Table of minimum direct gaps for crystals that contain nitrogen

Using SIESTA and LDA, the minimum direct gaps were calculated for 6 crystals that contain nitrogen, as listed in the table below. The structures used here come from an earlier relaxation with rVV10. The mean atomic mass in the table is not a calculated result. It follows directly from the formula.

| crystal | structure | minimum direct gap (eV) | mean atomic mass (u) |
|---|---|---|---|
| AlBN2 | Pmma | 2.796 | 16 |
| AlB3N4 | C2/m | 2.600 | 14 |
| AlB2N3 | R32 | 2.175 | 15 |
| ScBN2 | Pmma | 1.098 | 21 |
| InBN2 | Pmma | 0.338 | 38 |
| ScBN2 | Cm | 0.246 | 21 |

A larger minimum direct gap tends to come with a lower mean atomic mass in this table. It does not hold for AlBN2 and AlB3N4. Here the crystal with the larger minimum direct gap, AlBN2 (2.796 eV against 2.600 eV), is also the one whose mean atomic mass is higher (16 u against 14 u). On average, the minimum direct gap comes to 2.524 eV for the 3 crystals that contain aluminium and to 0.561 eV for the remaining ones.